**Table of maximum zone-centre phonon frequency without LO shift, lattice parameter a, formation energy and minimum optical phonon frequency for crystals with the Heusler structure that contain palladium**

This table contains calculated maximum zone-centre phonon frequency without LO shift, lattice parameter a, formation energy and minimum optical phonon frequency for 8 crystals with the Heusler structure that contain palladium. Method: LDA. Program: VASP.

```
crystal  max. phonon at Γ, no LO shift (cm⁻¹)  a (Å)  formation energy (eV/atom)  min. optical phonon at Γ (cm⁻¹)
HgPd2Sb                                123.04  6.525                     -0.2534                            101.5
AuHgPd2                                175.11  6.352                     -0.1916                            117.9
AgAuPd2                                191.66  6.255                     -0.0327                            130.9
ScHgPd2                                200.79  6.421                     -0.7134                            110.2
Mn2AuPd                                202.96  6.139                      0.2340                            101.7
LiPd2Ge                                411.30  5.946                     -0.6478                            132.9
Li2AgPd                                440.35  5.916                     -0.3296                            128.6
Li2AuPd                                455.71  5.881                     -0.5088                            128.3
```

Li2AuPd has the smallest lattice parameter a in the table, at 5.881 Å. The largest lattice parameter a, 6.525 Å, is found for HgPd2Sb. A higher maximum zone-centre phonon frequency without LO shift mostly goes with a smaller lattice parameter a in this set. The tendency does not hold in every case. Compare ScHgPd2 and AuHgPd2: the former has the higher maximum zone-centre phonon frequency without LO shift (200.79 cm⁻¹ against 175.11 cm⁻¹), but its lattice parameter a is larger (6.421 Å against 6.352 Å). Mean lattice parameter a: 5.914 Å for the 3 crystals that contain lithium, 6.338 Å for the rest.